# Calculated volume per atom and density of states near the Fermi level of crystals that contain mercury

The table below lists the volume per atom and density of states near the Fermi level of 16 crystals that contain mercury, calculated with PBE in VASP. The mean atomic mass column needs no calculation of the crystal. The formula fixes it.

\begin{tabular}{lrrrr}
\hline
crystal & structure & volume per atom (Å³) & mean atomic mass (u) & DOS within 0.2 eV of the Fermi level (states/eV per atom) \\
\hline
Ti2HgC2 & P4mm & 17.26 & 64.1 & 0.3 \\
MgHgB4C4 & P2/m & 12.57 & 31.6 & 0.3 \\
Cu2Hg2N & P4/mmm & 17.84 & 108.5 & 0.4 \\
ZnGaHgAs2 & P2/m & 22.24 & 97.1 & 0.4 \\
RbHg4As3 & P4/mmm & 27.61 & 139.1 & 0.4 \\
Hg2Sn2Te3Se & P4/mmm & 29.65 & 137.5 & 0.4 \\
AlGaHg2O4 & P-3m1 & 13.17 & 70.2 & 0.5 \\
HgPdSi2 & Cmcm & 17.93 & 90.8 & 0.5 \\
HgPb & R-3m & 29.02 & 203.9 & 0.5 \\
MgHg2N2 & P-3m1 & 14.69 & 90.7 & 0.5 \\
Ca2Hg3Ge & R-3m & 25.34 & 125.8 & 0.5 \\
NiHgPb4 & I422 & 26.32 & 181.3 & 0.5 \\
NaLiHg & P-6m2 & 23.75 & 76.8 & 0.5 \\
Ag2Hg3BrCl4 & R3m & 35.09 & 103.9 & 0.6 \\
ScHgGe & half-Heusler & 23.32 & 106.1 & 0.7 \\
MnHg & CsCl type & 18.12 & 127.8 & 0.8 \\
\hline
\end{tabular}

There is a clear tendency in the table. Crystals whose mean atomic mass is higher usually have a volume per atom that is larger. Not every pair follows this. For Cu2Hg2N and NaLiHg the mean atomic mass is 108.5 u and 76.8 u, and the volume per atom is 17.84 Å³ and 23.75 Å³, so Cu2Hg2N has the higher mean atomic mass but the smaller volume per atom.